**Calculated Young's modulus, mean nearest-neighbour distance and longitudinal speed of sound for crystals of space group P2/m that contain tantalum**

None of the numbers in this table were measured. They are the Young's modulus, mean nearest-neighbour distance and longitudinal speed of sound of 9 crystals of space group P2/m that contain tantalum, computed with EAM in LAMMPS 22 Jul 2025.

| crystal | Young's modulus (GPa) | mean nearest-neighbour distance (Å) | longitudinal speed of sound (km/s) |
|---|---|---|---|
| TaW2Mo | 319.1 | 2.7468 | 5.107 |
| TiTa2W3 | 256.4 | 2.7701 | 4.702 |
| TaWMo2 | 301.1 | 2.7348 | 5.394 |
| Ta5W3 | 250.1 | 2.7750 | 4.484 |
| TaW7 | 372.9 | 2.7375 | 5.068 |
| TaW6Mo | 360.2 | 2.7320 | 5.154 |
| TiTa7 | 170.3 | 2.8443 | 4.149 |
| TaW3 | 338.5 | 2.7400 | 4.920 |
| TiTaMo2 | 221.0 | 2.7500 | 5.405 |

Crystals with a higher longitudinal speed of sound tend to have a smaller mean nearest-neighbour distance. Compare TiTaMo2 and TaW7: the longitudinal speed of sound is higher for TiTaMo2 (5.405 km/s, against 5.068 km/s), while the mean nearest-neighbour distance is larger (2.7500 Å, against 2.7375 Å).

The longitudinal speed of sound ranges from 4.149 km/s for TiTa7 up to 5.405 km/s for TiTaMo2. On average, the longitudinal speed of sound is 5.265 km/s for the 4 crystals that contain molybdenum and 4.665 km/s for the remaining ones.